We calculated densities of states near the Fermi level for 10 crystals that contain carbon. The method was PW91, and the program was FLEUR. Structure relaxation was done separately, with PBEsol. Unlike the other columns, the mean atomic mass follows from the formula and was not calculated.

```
crystal    structure  mean atomic mass (u)  DOS within 0.2 eV of the Fermi level (states/eV per atom)
VWC2            Pmm2                    65                                                      0.724
Nb2CN           P3m1                    53                                                      0.702
Nb3VC2N2        P3m1                    48                                                      0.575
V2CN           P-6m2                    32                                                      0.550
Nb2InC      P6_3/mmc                    78                                                      0.445
HfTaNb2C4      I-4m2                    74                                                      0.305
Hf2TaC3        P-3m1                    96                                                      0.232
Nb2WCN2         P3m1                    68                                                      0.193
Hf2CN           Pmmn                    96                                                      0.190
GePb3C2         Imm2                   120                                                      0.160
```

For the density of states near the Fermi level, GePb3C2 marks the low end of the table and VWC2 the high end. On the whole, the mean atomic mass drops as the density of states near the Fermi level rises. VWC2 and V2CN go against the tendency. The density of states near the Fermi level is higher for VWC2, at 0.724 states/eV per atom against 0.550 states/eV per atom. Its mean atomic mass is still higher, at 65 u against 32 u. The mean density of states near the Fermi level is 0.616 states/eV per atom among the 3 crystals that contain vanadium. It is 0.318 states/eV per atom among the others.